# Band gaps of crystals of space group Fm-3m that contain oxygen

We calculate the band gaps of 12 crystals of space group Fm-3m that contain oxygen with revPBE, running FLEUR, and collect the results in this table. We take the crystal structures from relaxations carried out with PBEsol. The formula alone fixes the mean atomic mass, so this column is not a calculated result.

| crystal | band gap (eV) | mean atomic mass (u) |
|---|---|---|
| Mg2ZrHfO6 | 0.9 | 41.43 |
| BaSrTi2O6 | 1.9 | 41.67 |
| Ca2ZrHfO6 | 3.6 | 44.59 |
| K2TaNbO6 | 1.9 | 44.80 |
| La2ScTiO6 | 0.0 | 46.66 |
| BaSrZr2O6 | 3.4 | 50.34 |
| La2ScRuO6 | 0.0 | 51.98 |
| Sr2ZrHfO6 | 3.6 | 54.09 |
| Sr2HfSnO6 | 4.2 | 56.84 |
| ZrHfSn2O6 | 1.8 | 60.31 |
| La2ScBiO6 | 0.2 | 62.77 |
| BaSrHf2O6 | 3.8 | 67.79 |

The band gap rises steadily as one element moves down its group: BaSrTi2O6 1.9 eV, BaSrZr2O6 3.4 eV, BaSrHf2O6 3.8 eV. We see no clear link between the band gap and the mean atomic mass across this table.

Measured band gaps are usually larger than those that revPBE gives.